Shear modulus and elastic constant C33 in crystals that contain hafnium, calculated values

Calculated data: shear modulus and elastic constant C33 of 9 crystals that contain hafnium. Method: r2SCAN. Program: the unnamed code. The mean atomic mass is given for reference. It follows directly from the formula.

| crystal | shear modulus (GPa) | mean atomic mass (u) | C33 (GPa) |
|---|---|---|---|
| Hf3Al2WC2 (P3m1) | 121.4 | 99.7 | 298.88 |
| HfAl2 (P6/mmm) | 71.2 | 77.5 | 211.05 |
| ZrHf2NbN4 (I-4m2) | 157.3 | 74.6 | 611.00 |
| Zr2HfN3 (I4/mmm) | 158.3 | 67.2 | 541.30 |
| HfSiC2 (P3m1) | 57.2 | 57.6 | 360.04 |
| HfTi2N3 (I4/mmm) | 180.7 | 52.7 | 540.33 |
| HfTi2C3 (I4/mmm) | 187.5 | 51.7 | 523.01 |
| MgSc2HfO6 (R3) | 85.3 | 38.9 | 258.39 |
| HfBe5 (P6/mmm) | 130.2 | 37.3 | 298.29 |

For elastic constant C33, the top value is 611.00 GPa, for ZrHf2NbN4. The bottom value is 211.05 GPa, for HfAl2. A higher elastic constant C33 mostly goes with a higher shear modulus in this table. ZrHf2NbN4 goes against this: its elastic constant C33 is higher than that of HfTi2C3 (611.00 GPa against 523.01 GPa), yet its shear modulus is lower (157.3 GPa against 187.5 GPa). HfSiC2 and MgSc2HfO6 do not follow the trend either. The elastic constant C33 of HfSiC2 (360.04 GPa) is higher than that of MgSc2HfO6 (258.39 GPa), but the shear modulus of HfSiC2 (57.2 GPa) is lower than the shear modulus of MgSc2HfO6 (85.3 GPa). Split the table by whether the crystals contain nitrogen. The 3 that do have a mean elastic constant C33 of 564.21 GPa. The others average 324.94 GPa.